## Crystals of space group P4_2/mnm, calculated lattice parameter a, minimum direct gap and density

For 6 crystals of space group P4_2/mnm we have calculated the lattice parameter a, minimum direct gap and density with WC, and the runs were done in SIESTA. The results are tabulated below.

\begin{tabular}{lrrr}
\hline
crystal & a (Å) & minimum direct gap (eV) & density (g/cm³) \\
\hline
ZnSe & 6.912 & 1.439 & 4.9 \\
ZnS & 6.551 & 2.404 & 3.9 \\
MgO & 5.546 & 3.190 & 2.6 \\
ZnO & 5.516 & 0.936 & 5.5 \\
HfO2 & 4.814 & 3.817 & 9.4 \\
SnO2 & 4.788 & 0.446 & 6.7 \\
\hline
\end{tabular}

The lattice parameter a is largest for ZnSe (6.912 Å) and smallest for SnO2 (4.788 Å). Density and lattice parameter a broadly run against each other here: a higher density usually comes with a smaller lattice parameter a. ZnSe goes against this: its density is higher than that of MgO (4.9 g/cm³ against 2.6 g/cm³), yet its lattice parameter a is larger (6.912 Å against 5.546 Å). With just one element replaced by the next in its group, the lattice parameter a goes up step by step: ZnO 5.516 Å, ZnS 6.551 Å, ZnSe 6.912 Å.